Crystals of space group Fm-3m and their computed band gaps

For 16 crystals of space group Fm-3m, the following table gives the band gaps. These values come from calculations with LAK, carried out in VASP. Before these calculations, the crystal structures had been relaxed with a different method, namely r2SCAN. The mean atomic mass requires no calculation of the crystal at all, since it follows from the formula.

```
crystal	band gap (eV)	mean atomic mass (u)
ZrCuF6	0.00	34
K3MoCl6	2.77	43
Co9S8	0.00	46
La2TiNiO6	2.12	48
K2AuPCl6	0.00	52
Ba2TiTaO6	0.00	60
K2AuSbCl6	0.57	61
Cs2GeCl6	2.88	61
KLaHf2O6	3.52	63
Ba2TaInO6	4.98	67
K2AgSbBr6	1.26	79
Rb2AgSbBr6	1.28	88
WPb3O6	0.67	90
Rb2TaBr6	0.00	92
K3MoI6	2.27	97
BaSrPb6	0.00	184
```

In this table, the band gap and the mean atomic mass show no clear relation to each other.